# Computed maximum zone-centre phonon frequency without LO shift and density of states near the Fermi level across crystals of two elements

This section collects maximum zone-centre phonon frequency without LO shift and density of states near the Fermi level for 14 crystals of two elements. The values are results of LDA calculations carried out with SIESTA. Only the mean atomic mass is not a calculated quantity here. It is fixed by the formula.

\begin{tabular}{lrrr}
\hline
crystal & max. phonon at Γ, no LO shift (cm⁻¹) & DOS within 0.2 eV of the Fermi level (states/eV per atom) & mean atomic mass (u) \\
\hline
AuMo (CsCl type) & 130.42 & 1.5 & 146.5 \\
FeNi3 (Cu3Au type) & 294.79 & 0.8 & 58.0 \\
CuW (P4/mmm) & 255.69 & 0.7 & 123.7 \\
FeW3 (Fm-3m) & 208.87 & 0.6 & 151.8 \\
In3Ir2 (P-3m1) & 214.39 & 0.6 & 145.8 \\
Zr2Au (I4/mmm) & 223.24 & 0.5 & 126.5 \\
AlAu (Fd-3m) & 221.22 & 0.5 & 112.0 \\
Hf2Ag (I4/mmm) & 168.14 & 0.4 & 155.0 \\
AgSn (I4\_1/amd) & 143.35 & 0.3 & 113.3 \\
Ag3Au (Cu3Au type) & 187.52 & 0.3 & 130.1 \\
LiZn (Fd-3m) & 473.30 & 0.3 & 36.2 \\
IrP4 (Immm) & 333.05 & 0.3 & 63.2 \\
AlAg3 (Fm-3m) & 220.84 & 0.3 & 87.6 \\
AgAu2 (Immm) & 158.77 & 0.2 & 167.3 \\
\hline
\end{tabular}

When the crystals are compared pairwise, the one with the higher mean atomic mass mostly has the lower maximum zone-centre phonon frequency without LO shift. An exception is found in FeW3 and AgSn. The mean atomic mass is 151.8 u for FeW3 and 113.3 u for AgSn, so FeW3 has the higher mean atomic mass, while its maximum zone-centre phonon frequency without LO shift, 208.87 cm⁻¹, is higher than that of AgSn, 143.35 cm⁻¹. If the table is split into the 5 crystals that contain silver and the remainder, the mean maximum zone-centre phonon frequency without LO shift is 175.72 cm⁻¹ in the first group and 261.66 cm⁻¹ in the second. The highest maximum zone-centre phonon frequency without LO shift in the table belongs to LiZn, at 473.30 cm⁻¹, and the lowest to AuMo, at 130.42 cm⁻¹.